We report the change in volume per atom, substitution energy and density of states near the Fermi level of 8 chlorine-doped crystals that contain sulfur, calculated at the rVV10 level with the unnamed code.

| crystal | crystal structure | defect | change in volume (%) | substitution energy (eV) | DOS within 0.4 eV of the Fermi level (states/eV per atom) |
|---|---|---|---|---|---|
| Hf4TaTe4S6 | P-3m1 | Cl-doped, cell of 60 atoms | −0.69 | −1.46 | 0.387 |
| Hf2TeSeS2 | P3m1 | Cl-doped, cell of 24 atoms | −1.67 | −1.42 | 0.301 |
| Cd2SeS | P4/nmm | Cl-doped, cell of 32 atoms | 1.09 | −1.11 | 0.076 |
| TaS2 | P6_3/mmc | Cl-doped, cell of 24 atoms | 0.39 | −0.66 | 0.550 |
| Zr3PtTe4S4 | Pm | Cl-doped, cell of 24 atoms | 0.37 | −0.45 | 0.273 |
| NbSn2S6 | P-3m1 | Cl-doped, cell of 36 atoms | 0.79 | −0.33 | 0.363 |
| PdS2 | Pbca | Cl-doped, cell of 24 atoms | −0.41 | 0.43 | 0.258 |
| TaWMo2S8 | Pmm2 | Cl-doped, cell of 24 atoms | −0.96 | 0.71 | 0.347 |

In this table, the density of states near the Fermi level and the substitution energy show no clear relation. The substitution energy ranges from −1.46 eV for Cl-doped Hf4TaTe4S6 to 0.71 eV for Cl-doped TaWMo2S8.